Computed values of the maximum shift of a host atom, outward shift of the neighbours, defect formation energy and maximum gap near the Fermi level are given for 9 point defects in crystals that contain tellurium. We used rev-vdW-DF2 within Quantum ESPRESSO 7.5.

```
crystal,crystal structure,defect,max. shift of a host atom (Å),mean outward shift of neighbours (Å),defect formation energy (eV),max. gap near the Fermi level (eV)
YGe2SbTe5,P3m1,"Te vacancy (next to 3 Ge and 3 Sb), cell of 35 atoms",0.315,-0.1,2.244,0.3
Ge2SbAsTe5,P3m1,"Te vacancy (next to 3 Ge and 3 Sb), cell of 35 atoms",0.214,-0.1,1.832,0.3
WMoTe3Se,P3m1,"Se-on-Te antisite (site 2 of 3), cell of 24 atoms",0.045,0.0,-0.650,0.5
GeBiSb3Te7,P3m1,"Te vacancy (site 1 of 7), cell of 35 atoms",0.154,-0.1,1.582,0.2
W2Mo2Te5Se3,P3m1,"Te vacancy (site 5 of 5), cell of 35 atoms",0.271,-0.2,2.191,0.5
GeBi2Sb2Te7,P3m1,"Sb-on-Bi antisite (site 2 of 2), cell of 36 atoms",0.070,0.0,0.242,0.3
Ge4TeSe2S,Pm,"S-on-Se antisite (site 1 of 2), cell of 32 atoms",0.108,-0.1,-0.214,0.7
Mo2TeSe2S,P3m1,"Te-on-Se antisite (site 1 of 2), cell of 24 atoms",0.050,0.0,0.775,0.4
MoTeSe,P-6m2,"Te vacancy, cell of 23 atoms",0.140,-0.1,2.195,0.2
```

The Te vacancy in YGe2SbTe5 has the largest maximum shift of a host atom in the table, at 0.315 Å. The Se-on-Te antisite in WMoTe3Se has the smallest, at 0.045 Å. Crystals with a larger maximum shift of a host atom tend to have a smaller outward shift of the neighbours. The trend is not strict. The trend does not hold for the Te vacancy in YGe2SbTe5 and the Te vacancy in W2Mo2Te5Se3. The Te vacancy in YGe2SbTe5 has a maximum shift of a host atom of 0.315 Å, which is larger than the 0.271 Å of the Te vacancy in W2Mo2Te5Se3. Its outward shift of the neighbours of −0.1 Å is still larger than the −0.2 Å of the Te vacancy in W2Mo2Te5Se3.